### Calculated longitudinal speed of sound and elastic constant C11 for crystals that contain lanthanum

Using CP2K with LDA, the longitudinal speed of sound and elastic constant C11 were calculated for 10 crystals that contain lanthanum. The table below shows what came out.

| crystal | structure | longitudinal speed of sound (km/s) | C11 (GPa) |
|---|---|---|---|
| LaZn | CsCl type | 3.68 | 79.53 |
| La3Al | Cu3Au type | 3.45 | 66.00 |
| La3Mg | Cu3Au type | 3.27 | 55.15 |
| LaAl2 | cubic Laves | 5.27 | 149.57 |
| LaPb3 | Cu3Au type | 2.87 | 80.56 |
| LaP | rock salt | 5.28 | 193.84 |
| LaAlO3 | cubic perovskite | 7.89 | 379.41 |
| LaSc2S4I | P4/mmm | 4.78 | 94.87 |
| LaAs | rock salt | 4.68 | 184.41 |
| La3Pb | Cu3Au type | 3.10 | 70.19 |

As a rule, crystals with a higher elastic constant C11 also have a higher longitudinal speed of sound, though the rule does not hold in every case. LaPb3 does not follow this pattern. Its elastic constant C11 of 80.56 GPa is higher than the 66.00 GPa of La3Al, yet its longitudinal speed of sound, 2.87 km/s, is lower than that of La3Al (3.45 km/s). If we pick out the 3 crystals that contain aluminium, their mean elastic constant C11 comes to 198.33 GPa. The others have a mean elastic constant C11 of 108.36 GPa.